# Table of lattice parameter b, shear modulus and lattice parameter a, crystals of space group C222

The table gives lattice parameter b, shear modulus and lattice parameter a of 8 crystals of space group C222. These are calculated values, obtained with rigid-ion Morse in LAMMPS 22 Jul 2025.

```
crystal      b (Å)  shear modulus (GPa)  a (Å)
ZrGe2SnO8   9.6584                   81   5.46
Ti3SnO8     9.8014                   73   5.39
Zr2TiSnO8   9.9734                   72   5.66
Zr3TiO8    10.0522                   70   5.68
ZrTi3O8     9.8938                   58   5.43
Ti2GeO6     9.5522                   19   5.63
Ti2SnO6    10.2391                   13   5.66
Zr2GeO6    10.0391                    8   6.32
```

The trend is positive. Crystals whose lattice parameter b is larger usually show a larger lattice parameter a. An exception: Ti3SnO8 has a larger lattice parameter b than Ti2GeO6 (9.8014 Å, 9.5522 Å), but a smaller lattice parameter a (5.39 Å, 5.63 Å).

Compare also Ti2SnO6 with Zr2GeO6. The lattice parameter b is larger for Ti2SnO6 (10.2391 Å) than for Zr2GeO6 (10.0391 Å). The lattice parameter a does not follow. It is smaller for Ti2SnO6 (5.66 Å) than for Zr2GeO6 (6.32 Å). The lattice parameter b ranges from 9.5522 Å for Ti2GeO6 to 10.2391 Å for Ti2SnO6.